## Calculated band gaps for crystals that contain lithium

This table holds calculated values of band gaps for 9 crystals that contain lithium. The calculations used G0W0@PBEsol and were run in VASP. Before these calculations, all structures were relaxed with a different method, PBE. Mean atomic masses are taken from the formulas and do not depend on the calculations.

| crystal | structure | band gap (eV) | mean atomic mass (u) |
|---|---|---|---|
| Li3As | P6_3/mmc | 1.28 | 23.94 |
| Na2Li2Se3S | P3m1 | 1.40 | 41.10 |
| NaLiTaNbS6 | R3 | 1.59 | 49.61 |
| Ba2NaLiPd2H6 | P-3m1 | 2.11 | 43.62 |
| Li2TiWO6 | R3 | 4.62 | 34.16 |
| Li2ZrWO6 | R3 | 4.65 | 38.49 |
| Li2HfWO6 | R3 | 4.74 | 47.22 |
| Li2TaNbO6 | R3 | 5.18 | 38.37 |
| LiAlO2 | R3m | 7.88 | 16.48 |

No crystal in the table exceeds the band gap of LiAlO2, and none falls below that of Li3As. The band gap and the mean atomic mass show no clear relation in this table. Whether each of these crystals can actually be made is not settled by such calculations, and some are known only on paper.